Maximum atomic spin moment and formation energy of crystals of space group Cmmm, calculated values

For 11 crystals of space group Cmmm, the maximum atomic spin moment and formation energy listed here were obtained from calculations with PBE, carried out in VASP. The mean atomic mass is not a result of the calculations. It follows directly from the chemical formula.

| crystal | mean atomic mass (u) | max. spin moment of an atom (μB) | formation energy (eV/atom) |
|---|---|---|---|
| Sc5Cr2B2C5 | 29.32 | 0.00 | -0.327 |
| ScNiSi3 | 37.58 | 0.00 | -0.622 |
| Sr3NbRu2O9 | 46.79 | 1.04 | -2.218 |
| Ba2YNi4O8 | 48.42 | 0.38 | -1.745 |
| Zr3Co2Si7 | 49.01 | 0.00 | -0.639 |
| Mn2Zn2N | 50.93 | 3.58 | 0.293 |
| Fe14CoNi | 56.22 | 2.54 | -0.007 |
| MnFe4Co3 | 56.89 | 2.64 | -0.007 |
| LuNiSi3 | 63.58 | 0.00 | -0.656 |
| Fe3Co2Pt | 80.08 | 2.86 | -0.049 |
| Lu3Mn2CoSn6 | 117.16 | 2.92 | -0.324 |

Although the formation energy of Sc5Cr2B2C5 (-0.327 eV/atom) is close to that of Lu3Mn2CoSn6 (-0.324 eV/atom), their maximum atomic spin moments differ markedly: 0.00 μB against 2.92 μB. The maximum atomic spin moment generally increases with the formation energy. Where the formation energy is higher, the maximum atomic spin moment is for the most part larger too. Compare Sc5Cr2B2C5 and Sr3NbRu2O9: the formation energy is higher for Sc5Cr2B2C5 (-0.327 eV/atom against -2.218 eV/atom), whereas the maximum atomic spin moment of Sc5Cr2B2C5 is smaller (0.00 μB against 1.04 μB). This does not follow the tendency. Of the crystals listed, 3 contain manganese. Their mean maximum atomic spin moment is 3.05 μB, compared with 0.85 μB for the others.